**Crystals that contain aluminium: calculated formation energy and band gap**

Below are calculated values of the formation energy and band gap for 12 crystals that contain aluminium, obtained with PBEsol in Quantum ESPRESSO. The mean atomic mass listed in the table is taken from the formula rather than from the calculations.

| crystal | structure | mean atomic mass (u) | formation energy (eV/atom) | band gap (eV) |
|---|---|---|---|---|
| Nb2Al3Co3 | P-4m2 | 55 | −0.1923 | 0.0 |
| Al2Ni | Cmcm | 38 | −0.3403 | 0.0 |
| AlNiCu | half-Heusler | 50 | 0.0486 | 0.0 |
| Al2Ge3 | Fmmm | 54 | 0.1562 | 0.0 |
| YAlB2N4 | P3m1 | 24 | −0.7184 | 1.0 |
| Al4B2As5N | P3m1 | 43 | 0.1508 | 0.0 |
| ScAl3Ga2N6 | P3m1 | 29 | −1.2012 | 2.8 |
| ZrAlC2 | P4/mmm | 36 | −0.0173 | 0.0 |
| V2AlC | P6_3/mmc | 35 | −0.5814 | 0.0 |
| ScAl2Sb3 | P-6m2 | 77 | −0.2462 | 0.0 |
| Sc4AlN5 | I4/m | 28 | −1.8817 | 0.2 |
| Mn3ZnAl5Cu3 | P4mm | 46 | −0.2027 | 0.0 |

- The highest formation energy in the table belongs to Al2Ge3, at 0.1562 eV/atom, while Sc4AlN5 has the lowest, at −1.8817 eV/atom.
- The band gap and the formation energy broadly move in opposite directions: a larger band gap usually comes with a lower formation energy.
- A counterexample is YAlB2N4, whose band gap (1.0 eV) is larger than that of Sc4AlN5 (0.2 eV) but whose formation energy (−0.7184 eV/atom) is higher than the value for Sc4AlN5 (−1.8817 eV/atom).
- The 3 crystals that contain scandium have a mean formation energy of −1.1097 eV/atom, compared with −0.1885 eV/atom for the others.